Here we have 11 films that contain boron, and for each one the table lists the surface energy and mean nearest-neighbour distance, all calculated with MACE-MPA-0 in MACE.

\begin{tabular}{lrrrr}
\hline
crystal & crystal structure & film & surface energy (J/m²) & mean nearest-neighbour distance (Å) \\
\hline
CrB(001) & Cmcm & 7.3 Å & 3.590 & 1.9281 \\
FeNiB(010) & Ima2 & 10.0 Å & 3.049 & 2.0458 \\
VB(001) & Cmcm & 5.9 Å & 3.766 & 1.9460 \\
MoB(001) & Cmcm & 6.1 Å & 3.212 & 2.0111 \\
B2PN(11-20) & R3m & 8.7 Å & 0.605 & 1.6371 \\
Co2MoB4(001) & Immm & 18.5 Å & 2.520 & 1.9303 \\
MnFeB8(110) & P2/m & 10.0 Å & 1.988 & 1.7554 \\
AlGaB2N4(11-20) & P3m1 & 5.7 Å & -0.040 & 1.5523 \\
BN(110) & zinc blende & 5.1 Å & 2.635 & 1.4833 \\
B2SbAs(11-20) & R3m & 3.6 Å & 0.657 & 1.9902 \\
InBP2(11-20) & R3m & 7.2 Å & 0.054 & 2.0862 \\
\hline
\end{tabular}

- Nothing in the table has a mean nearest-neighbour distance above that of InBP2(11-20), 2.0862 Å, or below that of BN(110), 1.4833 Å.
- There is no obvious connection in this table between the mean nearest-neighbour distance of a crystal and its surface energy.
- A pair worth pointing out is MoB(001) and B2SbAs(11-20), whose mean nearest-neighbour distance is nearly equal at 2.0111 Å and 1.9902 Å while their surface energy clearly isn't, at 3.212 J/m² and 0.657 J/m².